Results for the surface energy and mean nearest-neighbour distance of films with (001) faces

Using SevenNet and SevenNet-0, we determined the surface energy and mean nearest-neighbour distance of 17 films with (001) faces. The table summarizes these results.

| crystal | crystal structure | film | surface energy (J/m²) | mean nearest-neighbour distance (Å) |
|---|---|---|---|---|
| CsSi(001) | Cmcm | 11.7 Å | 0.3 | 3.026 |
| Au2Pd(001) | I4/mmm | 12.1 Å | 0.9 | 2.832 |
| TaW6(001) | C2/m | 7.0 Å | 4.2 | 2.607 |
| ZrNi(001) | Cmcm | 10.0 Å | 1.7 | 2.586 |
| SnS2(001) | Fd-3m | 10.5 Å | 0.3 | 2.547 |
| TiSi2(001) | Cmcm | 7.1 Å | 1.4 | 2.462 |
| Ga4Ni3(001) | C2/m | 13.7 Å | 1.1 | 2.399 |
| CaO(001) | rock salt | 11.9 Å | 0.6 | 2.368 |
| CoNiSi2(001) | P2_1 | 4.5 Å | 1.0 | 2.291 |
| TaNb2C3(001) | Immm | 19.0 Å | 2.7 | 2.207 |
| Ta4C5(001) | I4/m | 6.6 Å | 1.9 | 2.142 |
| SnO2(001) | I4_1/amd | 5.2 Å | 1.3 | 2.092 |
| PtO2(001) | Pnnm | 7.9 Å | 1.5 | 1.970 |
| MgF2(001) | rutile | 9.3 Å | 1.0 | 1.941 |
| NiB(001) | Cmcm | 7.4 Å | 1.8 | 1.894 |
| Ti2AlO5(001) | Cmcm | 4.8 Å | 0.9 | 1.820 |
| GeO2(001) | P4_12_12 | 11.0 Å | 1.3 | 1.737 |

Within this set of crystals, the surface energy showed no clear dependence on the mean nearest-neighbour distance. Despite a similar mean nearest-neighbour distance, 2.607 Å for TaW6(001) and 2.586 Å for ZrNi(001), their surface energy differed markedly, at 4.2 J/m² and 1.7 J/m².